### Worked example: formation energy and transverse speed of sound of crystals that contain vanadium

For this exercise, 7 crystals that contain vanadium were calculated with LDA in the unnamed code, and the table gives their formation energy and transverse speed of sound.

```json
[
  {"crystal": "V4N3O", "structure": "Pm-3m", "formation energy (eV/atom)": -1.5023, "transverse speed of sound (km/s)": 4.49},
  {"crystal": "Ta2VN3", "structure": "R32", "formation energy (eV/atom)": -1.5304, "transverse speed of sound (km/s)": 4.46},
  {"crystal": "YScV2O8", "structure": "I-4", "formation energy (eV/atom)": -3.2592, "transverse speed of sound (km/s)": 3.50},
  {"crystal": "V2Mn2O7", "structure": "C2/m", "formation energy (eV/atom)": -2.2442, "transverse speed of sound (km/s)": 3.35},
  {"crystal": "VPt3", "structure": "Cu3Au type", "formation energy (eV/atom)": -0.4429, "transverse speed of sound (km/s)": 2.65},
  {"crystal": "V4FeCuO12", "structure": "P-1", "formation energy (eV/atom)": -2.2523, "transverse speed of sound (km/s)": 2.61},
  {"crystal": "V2Cd2O7", "structure": "C2/m", "formation energy (eV/atom)": -2.1872, "transverse speed of sound (km/s)": 2.42}
]
```

- Looking down the formation energy column, the largest value belongs to VPt3 (−0.4429 eV/atom) and the smallest to YScV2O8 (−3.2592 eV/atom).
- Knowing the transverse speed of sound of a crystal here tells us little about its formation energy.
- The transverse speed of sound is 2.65 km/s for VPt3 and 2.61 km/s for V4FeCuO12, nearly the same. The formation energy, however, is −0.4429 eV/atom for the first and −2.2523 eV/atom for the second.